Crystals that contain zirconium: calculated bulk modulus and minimum optical phonon frequency

The table below lists the bulk modulus and minimum optical phonon frequency of 10 crystals that contain zirconium. All values were calculated with PBE+D3(BJ) in VASP 6.6.1.

| crystal | structure | bulk modulus (GPa) | min. optical phonon at Γ (cm⁻¹) |
|---|---|---|---|
| ZrHfCl8 | P2 | 11.6 | 41 |
| ZrAsBr | P3m1 | 30.9 | 94 |
| ZrHfP2Cl2 | Pm | 32.7 | 91 |
| ZrPtSn2Se8 | P2/m | 34.1 | -91 |
| ZrSnSe4 | P2/m | 35.4 | 34 |
| ZrHfSe4 | P-3m1 | 37.1 | 27 |
| ZrHf2Se2S4 | C2/m | 37.5 | 56 |
| Zr2HfSeS5 | P3m1 | 39.2 | 24 |
| ZrTi2S6 | P-3m1 | 41.9 | 35 |
| ZrTiN2Cl2 | Pmm2 | 44.2 | 78 |

Among these crystals, ZrHfCl8 had the lowest bulk modulus (11.6 GPa) and ZrTiN2Cl2 the highest (44.2 GPa). Ordering the crystals by minimum optical phonon frequency did not bring their bulk modulus into any evident pattern. Imaginary phonon frequencies were recorded in the table as negative values, and they indicated that the structure could not be stable in this form.